# Volume per atom, density of states near the Fermi level and formation energy for crystals of the Cu3Au type

For 10 crystals of the Cu3Au type, the volume per atom, density of states near the Fermi level and formation energy were calculated in the unnamed code at the PBEsol level and are listed in the table. Mean atomic masses come directly from the formulas, not from the calculations.

| crystal | volume per atom (Å³) | mean atomic mass (u) | DOS within 0.2 eV of the Fermi level (states/eV per atom) | formation energy (eV/atom) |
|---|---|---|---|---|
| FeNi3 | 10.61 | 58.0 | 0.7 | −0.08 |
| AlNi3 | 10.90 | 50.8 | 0.9 | −0.45 |
| TiCo3 | 11.15 | 56.2 | 1.4 | −0.29 |
| Fe3Pt | 12.39 | 90.7 | 1.2 | −0.03 |
| PtRu3 | 13.71 | 124.6 | 1.0 | 0.06 |
| Al3Mo | 14.90 | 44.2 | 0.8 | −0.10 |
| Li3Si | 14.96 | 12.2 | 0.5 | −0.09 |
| HfAl3 | 16.65 | 64.9 | 0.4 | −0.39 |
| LiCd3 | 19.31 | 86.0 | 0.3 | −0.16 |
| NaPb3 | 28.54 | 161.1 | 0.5 | −0.13 |

At the two ends of the volume per atom range are NaPb3, with 28.54 Å³, and FeNi3, with 10.61 Å³. Sorting by density of states near the Fermi level roughly reverses the order by volume per atom: a higher density of states near the Fermi level mostly goes with a smaller volume per atom. Fe3Pt and FeNi3 break the pattern. Fe3Pt has the higher density of states near the Fermi level, 1.2 states/eV per atom to 0.7 states/eV per atom, but its volume per atom is larger, 12.39 Å³ to 10.61 Å³.